### Computed band gap, electron affinity and ionisation energy for a set of films with (11-20) faces

The following table gives calculated values for the band gap, electron affinity and ionisation energy of 10 films with (11-20) faces. The calculations were carried out in SIESTA with PBE+D3. All structures had been relaxed beforehand, using PBE.

\begin{tabular}{lrrrrr}
\hline
crystal & crystal structure & film & band gap (eV) & electron affinity (eV) & ionisation energy (eV) \\
\hline
AlInAs2(11-20) & R3m & 4.2 Å & 1.86 & 3.5 & 5.32 \\
Cs3HBr2(11-20) & P-6m2 & 9.8 Å & 2.94 & 0.5 & 3.47 \\
Al2AsP(11-20) & R3m & 9.9 Å & 0.89 & 4.5 & 5.36 \\
ZnHgTeS(11-20) & R3m & 4.3 Å & 2.08 & 3.4 & 5.46 \\
Al5As4P(11-20) & R3m & 4.0 Å & 2.06 & 3.5 & 5.61 \\
AlIn4As4P(11-20) & R3m & 6.4 Å & 0.62 & 4.4 & 5.03 \\
AlCuNCl(11-20) & P3m1 & 4.9 Å & 1.00 & 3.9 & 4.90 \\
AlGa3Sb2As2(11-20) & P3m1 & 6.3 Å & 0.54 & 4.4 & 4.91 \\
Zn2TeS(11-20) & R3m & 8.2 Å & 2.13 & 3.3 & 5.42 \\
Al2Ga2InSb5(11-20) & R3m & 6.7 Å & 0.17 & 4.4 & 4.60 \\
\hline
\end{tabular}

- The table suggests an inverse connection between electron affinity and band gap. Crystals with a larger electron affinity usually show a smaller band gap.
- Not every crystal fits this picture. For Al2AsP(11-20) the electron affinity is 4.5 eV, which is larger than the 4.4 eV of AlGa3Sb2As2(11-20), but for AlGa3Sb2As2(11-20) the band gap is 0.54 eV, and that of Al2AsP(11-20), 0.89 eV, is larger.
- If we separate the 7 crystals that contain aluminium from the rest, we find an average band gap of 1.02 eV for this group and 2.38 eV for the remaining crystals.